The table below lists the elastic constant C33, formation energy and elastic constant C44 of 8 crystals that contain palladium, which I calculated with PET-OMat-S in UPET.

| crystal | structure | C33 (GPa) | formation energy (eV/atom) | C44 (GPa) |
|---|---|---|---|---|
| Fe5Pd4Pt | P4/mmm | 243.15 | −0.097 | 99.4 |
| MnFe3Pd2Pt2 | P4mm | 230.53 | −0.171 | 92.9 |
| InFePd6 | P4/mmm | 184.07 | −0.274 | 73.7 |
| Hf2Pd | I4/mmm | 146.20 | −0.526 | 60.2 |
| ThAl8Pd4 | I4/mmm | 212.03 | −0.692 | 54.8 |
| CoNi2Pd | P-6m2 | 325.75 | 0.058 | 53.4 |
| CaHfPd10 | P6/mmm | 242.76 | −0.296 | 42.5 |
| PdRuSi2 | P4/mmm | 221.91 | −0.374 | 24.8 |

The lowest formation energy in this set is that of ThAl8Pd4 (−0.692 eV/atom), and the highest is that of CoNi2Pd (0.058 eV/atom). Looking at the elastic constants C33 and formation energies together, a higher elastic constant C33 is mostly accompanied by a higher formation energy. For PdRuSi2 and InFePd6, the trend is reversed: PdRuSi2 has the higher elastic constant C33 of the two (221.91 GPa and 184.07 GPa), but the formation energy of PdRuSi2 (−0.374 eV/atom) is lower than that of InFePd6 (−0.274 eV/atom).